## Defect formation energy and gap between filled and empty levels, point defects in crystals that contain molybdenum

Below are defect formation energy and gap between filled and empty levels of 14 point defects in crystals that contain molybdenum. All values were calculated with PBE+D3(BJ) in GPAW 26.7.0.

| crystal | crystal structure | defect | defect formation energy (eV) | gap between filled and empty levels (eV) |
|---|---|---|---|---|
| Mo2Se3S | P3m1 | S vacancy, −1% biaxial strain in the (0001) plane, cell of 23 atoms | 3.5 | 0.125 |
| Mo4Te2Se3S3 | Pm | Te vacancy (site 1 of 2), cell of 23 atoms | 2.1 | 0.180 |
| Mo2SeS3 | P3m1 | F interstitial, cell of 25 atoms | -0.4 | 0.000 |
| Mo4SeS7 | P3m1 | H interstitial, cell of 49 atoms | 1.5 | 0.000 |
| MoTeSe | P-6m2 | Se-on-Mo antisite (next to 6 Se), cell of 24 atoms | 4.3 | 0.000 |
| W3MoSe7S | P3m1 | Se vacancy (site 4 of 7), cell of 35 atoms | 3.1 | 0.465 |
| W3MoS8 | P-6m2 | S vacancy (site 4 of 4), cell of 47 atoms | 3.5 | 0.397 |
| W2Mo2SeS7 | Cm | W vacancy (next to 4 S and 2 Se), cell of 23 atoms | 5.6 | 0.066 |
| Mo4Se3S5 | P3m1 | Se vacancy (site 1 of 3), cell of 35 atoms | 2.8 | 0.192 |
| Li2Mo6P3Cl3 | Pm | Mo vacancy (site 2 of 6), cell of 27 atoms | 1.0 | 0.000 |
| WMoSeS3 | P3m1 | S vacancy (site 1 of 3), cell of 23 atoms | 3.6 | 0.561 |
| Mo2TeSe3 | P3m1 | Te interstitial, cell of 25 atoms | 3.6 | 0.000 |
| WMoTe2S2 | P3m1 | Mo vacancy (next to 6 S), cell of 35 atoms | 5.9 | 0.000 |
| WMoTeS3 | P3m1 | W vacancy (next to 6 S), cell of 35 atoms | 5.7 | 0.088 |

Here defect formation energy says little about gap between filled and empty levels. Gap between filled and empty levels averages 0.263 eV over the 6 crystals that contain tungsten and 0.062 eV over the remaining ones. All defects are neutral, with energies referred to atoms exchanged with the pure elements.